Arsenic-doped crystals that contain oxygen: calculated gap between filled and empty levels, distance to the site's neighbours, maximum atomic spin moment and change in volume per atom

Covered here: 7 arsenic-doped crystals that contain oxygen, each with its gap between filled and empty levels, distance to the site's neighbours, maximum atomic spin moment and change in volume per atom as calculated by PBEsol in Quantum ESPRESSO.

| crystal | crystal structure | defect | gap between filled and empty levels (eV) | mean distance to neighbours (Å) | max. spin moment of an atom (μB) | change in volume (%) |
|---|---|---|---|---|---|---|
| SiO2 | C2 | As-doped, cell of 36 atoms | 1.119 | 2.284 | 0.300 | 0.64 |
| Zn2CdO3 | P6_3mc | As-doped, cell of 36 atoms | 0.000 | 2.496 | 0.255 | 2.88 |
| SnO2 | I4_1/amd | As-doped, cell of 30 atoms | 0.000 | 2.527 | 0.378 | 4.50 |
| Si3GeO8 | P-4 | As-doped, cell of 24 atoms | 1.068 | 2.325 | 0.317 | 5.20 |
| La3YO6 | P3m1 | As-doped, cell of 30 atoms | 0.063 | 2.818 | 0.357 | 6.90 |
| KBe2BO3F2 | R32 | As-doped, cell of 36 atoms | 0.893 | 1.977 | 0.182 | 9.19 |
| TiSi3O8 | Immm | As-doped, cell of 36 atoms | 0.101 | 2.331 | 0.282 | 19.38 |

As a rule, though not always, the entries with a larger gap between filled and empty levels show a smaller distance to the site's neighbours. Consider As-doped La3YO6 and As-doped Zn2CdO3. Although the gap between filled and empty levels of As-doped La3YO6 is larger (0.063 eV against 0.000 eV), its distance to the site's neighbours is larger: 2.818 Å against 2.496 Å. Splitting the table, the 3 crystals that contain silicon average 0.763 eV in gap between filled and empty levels, while the others average 0.239 eV.